For this exercise I calculated the effective hole mass and band gap of 6 crystals that contain oxygen with r2SCAN+D4, running VASP 6.6.1, and collected the results in the table below. Before these calculations, I relaxed the crystal structures with a different method, r2SCAN+D3(BJ). I did not calculate the mean atomic mass. It comes directly from the chemical formula.

| crystal | mean atomic mass (u) | hole mass (mₑ) | band gap (eV) |
|---|---|---|---|
| Sb2O3 (Fd-3m) | 58.3 | 2.146 | 3.40 |
| Bi2SeO5 (Aem2) | 72.1 | 1.859 | 3.29 |
| BaP2H4O4 (Ccce) | 24.3 | 1.511 | 5.53 |
| BiBrO (Pnma) | 101.6 | 1.056 | 3.11 |
| BaSrTl4O4 (P2/m) | 110.6 | 0.617 | 1.71 |
| Bi4Te3O3 (R3m) | 126.7 | 0.253 | 0.64 |

The band gap ranges from 0.64 eV for Bi4Te3O3 up to 5.53 eV for BaP2H4O4. Without a single exception, the crystal that ranks higher in band gap ranks lower in mean atomic mass.